For 6 crystals that contain cobalt, the transverse speed of sound, density, elastic constant C11 and longitudinal speed of sound were calculated with optB88-vdW using VASP. The results are collected in the following table.

```
crystal               transverse speed of sound (km/s)  density (g/cm³)  C11 (GPa)  longitudinal speed of sound (km/s)
Al3Co2 (P-3m1)                                     4.0              4.9      239.9                                7.08
Al2Co (antifluorite)                               3.5              4.2      189.3                                6.63
Al2CoNi (Heusler)                                  3.1              6.0      189.5                                6.35
Co3W (Cu3Au type)                                  3.4             13.0      423.9                                6.08
FeCo3 (Cu3Au type)                                 3.1              8.8      272.8                                6.06
Al2CoPt (Heusler)                                  2.7              9.6      234.1                                5.29
```

Of the crystals in the table, Co3W has the highest density (13.0 g/cm³) and Al2Co the lowest (4.2 g/cm³). The density and the longitudinal speed of sound tend to move in opposite directions: where the density is higher, the longitudinal speed of sound is mostly lower. Al3Co2 and Al2Co run against this tendency. Al3Co2 has the higher density of the two (4.9 g/cm³ against 4.2 g/cm³), yet its longitudinal speed of sound is higher (7.08 km/s against 6.63 km/s).